For 9 crystals that contain iron we have calculated the net spin moment per atom, density and mean nearest-neighbour distance with LDA, and the runs were done in VASP 6.6.1. The results are tabulated below. Unlike the other columns, the mean atomic mass is not a computed quantity but follows from the formula.

```
crystal               net moment per atom (μB)  mean atomic mass (u)  density (g/cm³)  mean nearest-neighbour distance (Å)
Cs2GaFeS4 (C2)                            0.00                    65            3.944                                2.552
Zn3Be3FeCo (P-4m2)                        0.21                    42            6.904                                2.379
TiFe2 (P6_3/mmc)                          0.24                    53            7.703                                2.397
AlFeCo2 (Heusler)                         1.19                    50            7.733                                2.410
Zr2Fe3Ge (P6_3/mmc)                       0.58                    70            8.494                                2.537
Ga4Fe2WMoGe4 (I-42m)                      0.32                    80            8.746                                2.492
FeNi (CsCl type)                          1.62                    57            8.966                                2.397
Fe2Co2Pt (I4mm)                           1.69                    85           12.338                                2.419
Fe3Ni2Au3 (P2/m)                          1.10                   109           14.038                                2.522
```

Where the net spin moment per atom is larger, the density is mostly higher as well, though not in every case. AlFeCo2 goes against this: its net spin moment per atom is larger than that of Ga4Fe2WMoGe4 (1.19 μB against 0.32 μB), yet its density is lower (7.733 g/cm³ against 8.746 g/cm³). FeNi and Fe3Ni2Au3 are a further exception: FeNi has the larger net spin moment per atom (1.62 μB against 1.10 μB), yet its density is lower, at 8.966 g/cm³ against 14.038 g/cm³.